Worked example: surface energy and mean nearest-neighbour distance of films that contain arsenic

The table below lists the calculated surface energy and mean nearest-neighbour distance of 10 films that contain arsenic, obtained with MACE-MPA-0 in MACE.

| crystal | crystal structure | film | surface energy (J/m²) | mean nearest-neighbour distance (Å) |
|---|---|---|---|---|
| CoCuSbAs(11-20) | P3m1 | 3.8 Å | 0.58 | 2.36 |
| Ga4InAs2P3(11-20) | R3m | 4.0 Å | 0.54 | 2.37 |
| FePdAs2Se2(100) | P2_1 | 11.7 Å | 0.67 | 2.39 |
| ZnAlAsSe(11-20) | R3m | 6.0 Å | 0.51 | 2.42 |
| GaAlAs2(010) | Cm | 6.0 Å | 0.55 | 2.45 |
| AlGa4As5(010) | Cm | 8.1 Å | 0.58 | 2.46 |
| Ga3SbAs2(11-20) | P3m1 | 4.1 Å | 0.43 | 2.48 |
| AlGaInAs3(010) | Imm2 | 6.2 Å | 0.55 | 2.50 |
| In2SbAs(100) | Pmn2_1 | 4.5 Å | 0.35 | 2.68 |
| TlAs(110) | zinc blende | 6.7 Å | 0.32 | 2.69 |

Next, set mean nearest-neighbour distance against surface energy. On the whole, the crystals with a larger mean nearest-neighbour distance are those with a lower surface energy. AlGa4As5(010) runs against this trend. Its mean nearest-neighbour distance is larger than that of Ga4InAs2P3(11-20) (2.46 Å against 2.37 Å), yet its surface energy is higher (0.58 J/m² against 0.54 J/m²). Reading down the column, FePdAs2Se2(100) has the highest surface energy, 0.67 J/m², and TlAs(110) the lowest, 0.32 J/m².